**Computed ionisation energy, electron affinity and band gap for films that contain oxygen**

Calculated with PBE0 in the unnamed plane-wave code, the ionisation energy, electron affinity and band gap of 7 films that contain oxygen are summarized in the following table. The crystal structures used here had previously been relaxed with r2SCAN.

\begin{tabular}{lrrrrr}
\hline
crystal & crystal structure & film & ionisation energy (eV) & electron affinity (eV) & band gap (eV) \\
\hline
YPO4(110) & I4\_1/amd & 4.9 Å & 8.88 & 2.1 & 6.81 \\
NbAlO4(010) & Pbcn & 11.3 Å & 8.29 & 3.3 & 5.02 \\
CdSnO3(11-20) & R-3 & 5.5 Å & 7.92 & 4.5 & 3.47 \\
SrBiClO2(100) & Cmcm & 11.4 Å & 7.21 & 3.6 & 3.58 \\
Zn2SiO4(010) & Pbam & 9.4 Å & 6.97 & 2.4 & 4.59 \\
ZrSO(101) & P4/nmm & 9.3 Å & 6.40 & 3.4 & 2.97 \\
KSbO3(10-11) & R-3 & 18.2 Å & 6.30 & 1.3 & 5.04 \\
\hline
\end{tabular}

The band gap ranges from 2.97 eV for ZrSO(101) to 6.81 eV for YPO4(110). With few exceptions, the electron affinity is smaller where the band gap is larger.

Exceptions do occur. YPO4(110) has a larger band gap than KSbO3(10-11) (6.81 eV against 5.04 eV), yet its electron affinity is larger (2.1 eV against 1.3 eV). NbAlO4(010) and KSbO3(10-11) have nearly the same band gap (5.02 eV and 5.04 eV) but clearly different electron affinities (3.3 eV and 1.3 eV).